### Sheets that contain phosphorus: layer spacing and mean nearest-neighbour distance

We take 6 sheets that contain phosphorus and compare their layer spacing and mean nearest-neighbour distance, calculated with LDA using GPAW.

| crystal | form | layer spacing (Å) | mean nearest-neighbour distance (Å) |
|---|---|---|---|
| B3P2N | 2 layers | 3.36 | 1.5801 |
| BP | 3 layers | 3.53 | 1.8366 |
| CrPI | parallel, P over a hollow | 5.91 | 2.4493 |
| TiPI | 4 layers | 5.99 | 2.5315 |
| MoPBr | 3 layers | 6.11 | 2.4675 |
| SrPbPI | turned 180°, Pb over P | 8.28 | 2.9387 |

- Sort by mean nearest-neighbour distance and the layer spacing mostly climbs along, though a few crystals step out of line.
- The trend fails for TiPI and MoPBr. TiPI leads in mean nearest-neighbour distance, 2.5315 Å to 2.4675 Å, and yet its layer spacing of 5.99 Å is smaller than the 6.11 Å of MoPBr.
- The mean layer spacing is 6.73 Å for the 3 crystals that contain iodine and 4.33 Å for all the others.
- The largest layer spacing belongs to SrPbPI, at 8.28 Å, and the smallest layer spacing to B3P2N, at 3.36 Å.